**Crystals that contain oxygen: volume per atom and density**

Let's start with the table. It has 18 crystals that contain oxygen, and the volume per atom and density for each come from calculations with MACE-MPA-0 in MACE.

| crystal | volume per atom (Å³) | density (g/cm³) |
|---|---|---|
| LiNbO3 (R3m) | 13.056 | 3.76 |
| CsLuTi2O6 (Amm2) | 13.103 | 6.33 |
| LiMg6AlO8 (P4/mmm) | 9.382 | 3.40 |
| LaYNb2O8 (P2) | 13.437 | 5.58 |
| HfTiO4 (R-3m) | 10.133 | 7.93 |
| VRuBi2O6 (P4/mmm) | 12.451 | 8.88 |
| AlBi3O6 (R3) | 14.711 | 8.46 |
| CaHfPb2O6 (P4mm) | 15.038 | 8.05 |
| Mg2Zn2GeSn3O12 (R3) | 11.399 | 5.83 |
| ZnBeO2 (Cm) | 9.397 | 4.70 |
| Na2AlGaO4 (P-3m1) | 12.133 | 3.54 |
| Ba2FeMoO6 (Fm-3m) | 13.819 | 6.28 |
| GeO2 (Pccn) | 16.551 | 3.50 |
| Y4SO5 (P2_12_12) | 16.185 | 4.80 |
| La2SbO2 (I4/mmm) | 22.901 | 6.26 |
| Sr2ZrO4 (I4/mmm) | 15.945 | 4.92 |
| NaLu2AgO4 (I-4m2) | 13.472 | 8.39 |
| Ti4Al2CO (P-3m1) | 13.411 | 4.23 |

For density and volume per atom, there's no clear pattern across the table. Taking the mean atomic mass in u and dividing it by the volume per atom in Å³ gives the density, once we multiply by 1.6605 to express it in g/cm³. If you look at CsLuTi2O6 and La2SbO2, the density is close, 6.33 g/cm³ versus 6.26 g/cm³, but the volume per atom is 13.103 Å³ versus 22.901 Å³, which is a clear difference.